This table covers 14 crystals of space group Pmm2 that contain oxygen. For each one it gives the formation energy and minimum direct gap. We calculated these with PBE, using VASP 6.6.1.

```
crystal    formation energy (eV/atom)  minimum direct gap (eV)
Ba2GaPO6                      -2.2693                     1.37
W3SeO12                       -1.6054                     0.90
SrCaZr2O6                     -3.2467                     3.64
Ta3NbO10                      -2.7749                     2.47
Ba2VGaO6                      -2.4490                     1.60
AuSn2AsO6                     -0.9426                     0.45
ZrHf2SnO8                     -2.9827                     2.44
RbLiTa2O6                     -2.6241                     2.34
Ba2TaBiO6                     -2.4694                     2.36
Sr2TaBiO6                     -2.4413                     2.22
TaSn2BiO6                     -1.6703                     1.94
Li2TiMoO6                     -2.3152                     1.78
BaMgTi2O6                     -2.9412                     3.02
Ca2TaBiO6                     -2.4080                     2.11
```

In most cases, a higher formation energy goes with a smaller minimum direct gap. There may be exceptions. An exception is TaSn2BiO6. Its formation energy is higher than that of Ba2VGaO6, at -1.6703 eV/atom against -2.4490 eV/atom. Its minimum direct gap is larger, though, at 1.94 eV against 1.60 eV. We can follow one element down its group: Ca2TaBiO6 2.11 eV, Sr2TaBiO6 2.22 eV, Ba2TaBiO6 2.36 eV. The minimum direct gap grows from each crystal to the next.